The table lists the effective electron mass, formation energy, volume per atom and minimum direct gap of 12 crystals of space group R3m, calculated with r2SCAN in the unnamed code.

| crystal | electron mass (mₑ) | formation energy (eV/atom) | volume per atom (Å³) | minimum direct gap (eV) |
|---|---|---|---|---|
| YSc5In2N8 | 0.49 | -1.56 | 12.09 | 1.7 |
| ScBN2 | 1.39 | -0.79 | 10.00 | 3.0 |
| MgZnSe2 | 0.16 | -1.14 | 24.48 | 2.2 |
| GaInCdO4 | 0.20 | -1.72 | 12.73 | 1.2 |
| KBrO3 | 0.68 | -0.70 | 16.91 | 4.2 |
| Mg3AlGaO6 | 0.37 | -2.70 | 10.79 | 3.8 |
| Ti2AlPt2P | 0.58 | -1.01 | 17.17 | 0.9 |
| Be3HgTe2S2 | 0.24 | -0.50 | 21.30 | 1.2 |
| AlGa4P5 | 0.35 | -0.57 | 20.32 | 2.2 |
| MgZn4Te5 | 0.12 | -0.65 | 29.56 | 1.8 |
| Be3CdTe2S2 | 0.30 | -0.65 | 21.21 | 1.8 |
| HgPbTe2 | 0.12 | -0.22 | 41.36 | 0.7 |

There is a general tendency for the formation energy to increase with the volume per atom. The tendency does not hold for MgZnSe2 and KBrO3. Although MgZnSe2 has the larger volume per atom of the two (24.48 Å³, 16.91 Å³), its formation energy of -1.14 eV/atom is lower than the -0.70 eV/atom of KBrO3. The highest formation energy belongs to HgPbTe2 (-0.22 eV/atom) and the lowest to Mg3AlGaO6 (-2.70 eV/atom).